We use SIESTA to calculate, with PW91, the minimum direct gap, mean nearest-neighbour distance and in-plane Young's modulus of 8 single layers. The table collects the results.

| crystal | minimum direct gap (eV) | mean nearest-neighbour distance (Å) | in-plane Young's modulus (N/m) |
|---|---|---|---|
| HfSeS | 1.609 | 2.6035 | 73.8 |
| GeO | 2.492 | 1.9560 | 68.6 |
| SnO | 2.090 | 2.1763 | 64.1 |
| BiSbTe2Se | 1.060 | 3.0300 | 55.1 |
| GeTe | 1.011 | 2.7726 | 40.9 |
| ScTeI | 1.783 | 2.9232 | 36.5 |
| YTeI | 2.460 | 3.0606 | 30.3 |
| BiTeI | 1.940 | 3.1623 | 26.1 |

HfSeS has the highest in-plane Young's modulus in the table, 73.8 N/m, and BiTeI has the lowest in-plane Young's modulus, 26.1 N/m. The in-plane Young's modulus and the mean nearest-neighbour distance mostly move in opposite directions in this table. The tendency fails for HfSeS against GeO: the in-plane Young's modulus of HfSeS is higher (73.8 N/m versus 68.6 N/m), and still its mean nearest-neighbour distance is larger (2.6035 Å versus 1.9560 Å). The mean in-plane Young's modulus comes to 37.8 N/m for the 5 crystals that contain tellurium, against 68.8 N/m for the rest.